Calculated maximum zone-centre phonon frequency without LO shift and Young's modulus for crystals that contain tantalum

Calculations with PET-OMAD-S in UPET provide the maximum zone-centre phonon frequency without LO shift and Young's modulus of the 6 crystals that contain tantalum compiled below.

```
crystal,"max. phonon at Γ, no LO shift (cm⁻¹)",Young's modulus (GPa)
Ta3VC4 (P2_1/m),728.54,422.06
Ta5VC6 (P-3m1),697.49,416.76
Ta2NbV2C5 (Imm2),671.86,384.14
TaCo3 (Cu3Au type),262.41,368.24
HfTa2Nb2N5 (I4/mmm),632.26,348.78
TaNbRuW (F-43m),246.00,263.97
```

The data show a tendency for the maximum zone-centre phonon frequency without LO shift to be higher in crystals whose Young's modulus is higher. TaCo3 and HfTa2Nb2N5 depart from this tendency. TaCo3 has the higher Young's modulus (368.24 GPa against 348.78 GPa), yet its maximum zone-centre phonon frequency without LO shift (262.41 cm⁻¹) is lower than that of HfTa2Nb2N5 (632.26 cm⁻¹). The mean Young's modulus is 407.65 GPa among the 3 crystals that contain vanadium and 327.00 GPa among the remainder. The Young's modulus of Ta3VC4, 422.06 GPa, is the highest Young's modulus in the set. At the other end lies TaNbRuW, with 263.97 GPa.